The mean nearest-neighbour distance, electron affinity and minimum direct gap shown for these 9 films with (0001) faces are calculated values, obtained with PBEsol in VASP 6.6.1.

```
crystal        crystal structure                     film  mean nearest-neighbour distance (Å)  electron affinity (eV)  minimum direct gap (eV)
CO2(0001)                 P3_121                    6.1 Å                                1.319                    4.20                    5.237
Al2O3(0001)                    –   9 Å, Al at the surface                                1.798                    1.79                    4.887
Lu2O3(0001)                P-3m1                   17.2 Å                                2.219                    2.85                    3.648
SiO2(0001)                P3_221                    5.4 Å                                1.578                    4.76                    3.616
ScIn3O6(0001)                  –  10 Å, Sc at the surface                                2.079                    4.74                    2.025
Si3N4(0001)                    –    7 Å, N at the surface                                1.681                    3.92                    1.901
SnO2(0001)                P3_121                    8.3 Å                                1.957                    5.64                    1.846
Te(0001)                       –  12 Å, Te at the surface                                3.048                    5.07                    0.534
Na3P(0001)              P6_3/mmc                   17.5 Å                                2.873                    2.19                    0.477
```

Across the table, mean nearest-neighbour distances run from 1.319 Å for CO2(0001) to 3.048 Å for Te(0001). In most rows, minimum direct gap and mean nearest-neighbour distance pull in opposite directions: a larger minimum direct gap usually comes with a smaller mean nearest-neighbour distance.

The rule does not hold for every pair. Lu2O3(0001) has a larger minimum direct gap than Si3N4(0001) (3.648 eV against 1.901 eV), yet a larger mean nearest-neighbour distance (2.219 Å against 1.681 Å). The same holds for Al2O3(0001) compared with SiO2(0001). Although Al2O3(0001) has a larger minimum direct gap (4.887 eV versus 3.616 eV), its mean nearest-neighbour distance of 1.798 Å is larger than the value of 1.578 Å for SiO2(0001).